### Point defects in crystals that contain tellurium: distance to the site's neighbours, maximum gap near the Fermi level and change in volume per atom

The table below lists the distance to the site's neighbours, maximum gap near the Fermi level and change in volume per atom of 10 point defects in crystals that contain tellurium, as calculated with PBE in VASP.

```
crystal,crystal structure,defect,mean distance to neighbours (Å),max. gap near the Fermi level (eV),change in volume (%)
CdTe,wurtzite,"5.56% Bi, −3% biaxial strain in the (0001) plane",2.85,0.3,0.6
SnPbTe2,R-3m,14.3% Sb,3.14,0.3,0.0
ZnCdTe2,P-4m2,"Hg-doped, cell of 32 atoms",2.86,0.6,0.1
Mg2TeS,Cm,25% Bi,2.82,0.7,0.7
MgCdTeS,P3m1,"11.1% Ag, +1% biaxial strain in the (0001) plane",2.71,0.8,0.4
TeO2,P4_32_12,"P-doped, cell of 24 atoms",2.48,1.1,6.1
Ba3Zn3P2TeO14,P321,"Bi-doped, cell of 46 atoms",2.01,1.5,3.3
Mg3ZnTe4,P-43m,"Al-doped, cell of 32 atoms",2.73,1.6,0.2
MgTe,wurtzite,"Al-doped, cell of 36 atoms",2.81,1.8,0.2
CsLiTeO4,I-4,"Mo-doped, cell of 28 atoms",1.78,3.0,-0.2
```

A larger maximum gap near the Fermi level tends to go with a smaller distance to the site's neighbours in this table. Al-doped MgTe and P-doped TeO2 run against this tendency. Although Al-doped MgTe has the larger maximum gap near the Fermi level (1.8 eV, compared with 1.1 eV for P-doped TeO2), its distance to the site's neighbours of 2.81 Å is larger than the 2.48 Å of P-doped TeO2.